**Crystals that contain lithium, calculated minimum optical phonon frequency, maximum zone-centre phonon frequency without LO shift and band gap**

Listed below are 10 crystals that contain lithium with their minimum optical phonon frequency, maximum zone-centre phonon frequency without LO shift and band gap, as computed with PBE in Quantum ESPRESSO 7.5.

```
crystal     structure  min. optical phonon at Γ (cm⁻¹)  max. phonon at Γ, no LO shift (cm⁻¹)  band gap (eV)
Li2AlRu         F-43m                              244                                 441.6          0.000
LiCd2Ru       Heusler                              130                                 320.9          0.000
Li3Cu      Cu3Au type                              187                                 419.0          0.000
LiCrRu2       Heusler                              107                                 499.7          0.000
Li3N           P6/mmm                              -68                                 668.1          1.068
LiLaSn2O6       Fm-3m                             -244                                 824.1          1.415
Li5CuSO2       P4/mmm                              146                                 654.5          2.387
LiMg6GaO8      P4/mmm                              130                                 637.9          2.474
CsLiCrO4        F-43m                              -43                                 914.2          2.846
CaLiAlF6        P-31c                               98                                 674.6          7.657
```

Although their maximum zone-centre phonon frequency without LO shift is almost equal, 668.1 cm⁻¹ for Li3N and 674.6 cm⁻¹ for CaLiAlF6, the two differ clearly in band gap: 1.068 eV against 7.657 eV. Crystals with a higher maximum zone-centre phonon frequency without LO shift generally have a larger band gap as well. Li3N and LiMg6GaO8 are one exception. Li3N has the higher maximum zone-centre phonon frequency without LO shift of the two, 668.1 cm⁻¹ compared with 637.9 cm⁻¹, while its band gap, 1.068 eV, is smaller than that of LiMg6GaO8, 2.474 eV. The mean band gap is 0.000 eV for the 3 crystals that contain ruthenium and 2.550 eV for the rest.

Imaginary phonon frequencies are listed in the table as negative numbers. Their presence shows that the structure, as given, is not stable.